# Single layers: calculated effective electron mass, ionisation energy and electron affinity

What follows is a table of 7 single layers with their effective electron mass, ionisation energy and electron affinity. None of the values is measured. All were calculated at the r2SCAN+D3(BJ) level using VASP. The structures used here were not relaxed with the same method. They had been relaxed earlier with PBE+D3(BJ).

```
crystal  electron mass (mₑ)  ionisation energy (eV)  electron affinity (eV)
PbO                   0.326                     4.9                   2.131
InTe                  0.346                     5.7                   3.727
Sb2Te3                0.110                     5.0                   4.051
As2Te3                0.118                     4.9                   4.074
InSe                  0.202                     6.3                   4.246
Bi2Se3                0.129                     6.2                   4.945
SnS2                  0.379                     7.1                   5.183
```

If we separate out the 3 crystals that contain tellurium, their mean ionisation energy is 5.2 eV, against 6.1 eV for the rest. On the whole, crystals with a higher ionisation energy also have a larger electron affinity, though the pattern is not without exceptions. One exception is InTe compared with As2Te3. Although the ionisation energy of InTe is higher, at 5.7 eV against 4.9 eV, its electron affinity of 3.727 eV is smaller than the 4.074 eV of As2Te3.